This table reports calculated density of states near the Fermi level and maximum atomic spin moment for 8 point defects in crystals that contain molybdenum. The calculations used PBE in SIESTA.

```
crystal      crystal structure                        defect  DOS within 0.4 eV of the Fermi level (states/eV per atom)  max. spin moment of an atom (μB)
Mo                         bcc                      12.5% Fe                                                      0.755                             2.352
WMoN2                     P3m1                       16.7% V                                                      0.710                             0.485
NiMoP2                P6_3/mmc    Mn-doped, cell of 32 atoms                                                      0.376                             1.935
Ti3Al2Mo3C4               P3m1                      11.1% Mn                                                      0.443                             2.468
MoN                   P6_3/mmc    Mn-doped, cell of 32 atoms                                                      0.438                             3.203
Al2CoMo                 P4/mmm    Rh-doped, cell of 32 atoms                                                      0.649                             0.417
TiNb2MoN4                P-6m2  Nb vacancy, cell of 31 atoms                                                      0.399                             0.547
HfMoC                     P3m1    Mn-doped, cell of 27 atoms                                                      0.552                             2.337
```

The density of states near the Fermi level ranges from 0.376 states/eV per atom for Mn-doped NiMoP2 to 0.755 states/eV per atom for Mo with 12.5% Fe. In this set, density of states near the Fermi level and maximum atomic spin moment do not appear to be related in any clear way.